**Point defects in crystals that contain fluorine: maximum gap near the Fermi level and distance to the site's neighbours**

This table lists the maximum gap near the Fermi level and distance to the site's neighbours of 13 point defects in crystals that contain fluorine. We calculate all values with r2SCAN in VASP.

| crystal | crystal structure | defect | max. gap near the Fermi level (eV) | mean distance to neighbours (Å) |
|---|---|---|---|---|
| KHF2 | I4/mcm | Na-doped, cell of 32 atoms | 7.985 | 2.536 |
| SrF2 | fluorite | O-doped, cell of 24 atoms | 5.775 | 2.533 |
| BaBrF | P4/nmm | Cl-doped, cell of 24 atoms | 5.456 | 3.379 |
| NaHF2 | R-3m | Cd-doped, cell of 32 atoms | 4.940 | 2.514 |
| K2NaAlF6 | Fm-3m | Ag-doped, cell of 40 atoms | 4.494 | 2.305 |
| BeF2 | P3_121 | S-doped, cell of 27 atoms | 4.438 | 2.109 |
| ZnF2 | rutile | Al-doped, cell of 24 atoms | 4.051 | 1.834 |
| Cs2NaYF6 | Fm-3m | 8.33% S | 3.995 | 2.683 |
| KZnF3 | cubic perovskite | 12.5% Ga | 3.861 | 2.016 |
| BaClF | P4/nmm | Se-doped, cell of 24 atoms | 3.785 | 3.325 |
| CsMgF3 | cubic perovskite | 25% In | 3.443 | 2.327 |
| CrF3 | R-3c | Mn-doped, cell of 32 atoms | 1.627 | 1.925 |
| BaCdSbF | P4/nmm | 25% Si | 0.525 | 2.738 |

In these data, the maximum gap near the Fermi level does not follow the distance to the site's neighbours in any clear way. The distance to the site's neighbours hardly separates Na-doped KHF2 (2.536 Å) from Cd-doped NaHF2 (2.514 Å), yet their maximum gaps near the Fermi level differ clearly, at 7.985 eV and 4.940 eV.